The table lists the refractive index at 589 nm with excitons, energy of the first bright exciton and exciton binding energy of 8 crystals that contain oxygen, calculated with G0W0+BSE in VASP. The crystal structures were relaxed with HSE06 before these calculations. The column for mean atomic mass comes from the formula, not from the calculations.

| crystal | structure | refractive index at 589 nm, with excitons | first bright exciton (eV) | mean atomic mass (u) | binding energy of the lowest direct exciton (eV) |
|---|---|---|---|---|---|
| Li8GeSnO8 | Amm2 | 1.7 | 4.858 | 20.8 | 1.315 |
| TiSi3O8 | P3m1 | 1.5 | 5.532 | 21.7 | 2.495 |
| TiSiO4 | F-43m | 1.5 | 5.745 | 23.3 | 2.557 |
| Ti3SiO8 | P3m1 | 1.7 | 5.500 | 25.0 | 1.254 |
| SnSiO4 | F-43m | 1.4 | 5.960 | 35.1 | 1.818 |
| KNbO3 | P4mm | 2.4 | 3.348 | 36.0 | 0.530 |
| SiPbO4 | F-43m | 1.6 | 3.587 | 49.9 | 1.298 |
| BaSnPbO4 | Cmc2_1 | 2.3 | 4.152 | 75.3 | 0.611 |

SnSiO4 has the highest energy of the first bright exciton in the table, 5.960 eV, and KNbO3 has the lowest energy of the first bright exciton, 3.348 eV. Crystals with a higher energy of the first bright exciton mostly have a lower refractive index at 589 nm with excitons. Li8GeSnO8 and SiPbO4 go against this tendency. Li8GeSnO8 has the higher energy of the first bright exciton (4.858 eV against 3.587 eV), yet its refractive index at 589 nm with excitons is higher: 1.7 against 1.6. The 3 crystals that contain titanium have a mean energy of the first bright exciton of 5.592 eV, the others a mean of 4.381 eV.